# A survey of distance to the site's neighbours, change in volume per atom and density of states near the Fermi level in point defects in crystals that contain niobium

Here we compare 8 point defects in crystals that contain niobium in terms of their distance to the site's neighbours, change in volume per atom and density of states near the Fermi level. The values were computed with PBEsol, using the unnamed code.

```
crystal,crystal structure,defect,mean distance to neighbours (Å),change in volume (%),DOS within 0.4 eV of the Fermi level (states/eV per atom)
TaNb3Al12,P2/m,"Ga-doped, cell of 32 atoms",2.8142,0.0,0.17
NbN,WC type,25% Mo,2.1968,-1.9,0.27
Ta2Nb4C3,Cm,"W-doped, cell of 27 atoms",2.1402,-0.7,0.41
NbIr3,Cu3Au type,8.33% Co,2.7039,-1.5,0.46
Nb2C,CdI2 type,"Mn-doped, cell of 27 atoms",2.0334,-1.6,0.51
Nb3Te,Pm-3n,6.25% Se,2.8819,-0.5,0.53
Ta2NbW5,P2/m,12.5% Hf,2.8058,0.4,0.59
Nb,bcc,"Ce-doped, cell of 32 atoms",2.8649,0.7,1.37
```

There is a general tendency for the distance to the site's neighbours to be larger where the change in volume per atom is larger. Compare Ta2NbW5 with 12.5% Hf with Nb3Te with 6.25% Se. Although Ta2NbW5 with 12.5% Hf has the larger change in volume per atom (0.4 % versus -0.5 %), its distance to the site's neighbours of 2.8058 Å is smaller than that of Nb3Te with 6.25% Se, which is 2.8819 Å. The distance to the site's neighbours spans a range from 2.0334 Å for Mn-doped Nb2C to 2.8819 Å for Nb3Te with 6.25% Se.